### Results for crystals that contain magnesium: elastic constant C44 and bulk modulus

The table lists 16 crystals that contain magnesium together with their elastic constant C44 and bulk modulus. All values were calculated with PBEsol in VASP.

| crystal | structure | C44 (GPa) | bulk modulus (GPa) |
|---|---|---|---|
| GdMg | CsCl type | 41.5 | 40.4 |
| LiMgSb | P4/nmm | 32.1 | 43.3 |
| MgHg2Te2S | P3m1 | 11.8 | 43.4 |
| Mg3Be | P6_3/mmc | 23.4 | 48.5 |
| Mg3AsH3 | Pm-3m | 29.5 | 49.4 |
| Mg2InAgSe4 | I-42m | 20.2 | 50.3 |
| La3MgO | Pm-3m | 32.9 | 61.5 |
| Mg2ZnCdSe4 | R-3m | 31.7 | 70.2 |
| MgCuSn | half-Heusler | 39.7 | 72.3 |
| NaMgF3 | cubic perovskite | 37.0 | 76.5 |
| MgZnCd2O4 | P-4m2 | 41.0 | 117.8 |
| MgSnN2 | P3m1 | 48.2 | 122.8 |
| Mg3SeO6 | R-3 | 85.4 | 141.1 |
| MgHfB2O6 | R-3 | 69.2 | 148.0 |
| MgSnO3 | R-3 | 71.1 | 151.8 |
| MgZnSn2O6 | R3 | 50.7 | 156.9 |

On the whole, a higher bulk modulus goes with a higher elastic constant C44 in this table. A few crystals may not follow this. The tendency does not hold everywhere. Take Mg2ZnCdSe4 and GdMg. The bulk modulus of Mg2ZnCdSe4 is 70.2 GPa and that of GdMg is 40.4 GPa, so Mg2ZnCdSe4 has the higher bulk modulus. Even so, the elastic constant C44 of Mg2ZnCdSe4 is lower than that of GdMg, 31.7 GPa compared with 41.5 GPa. Averaged over the 6 crystals that contain oxygen, the elastic constant C44 is 58.4 GPa. Averaged over all other crystals, it is 31.5 GPa. The elastic constant C44 is highest for Mg3SeO6 (85.4 GPa) and lowest for MgHg2Te2S (11.8 GPa).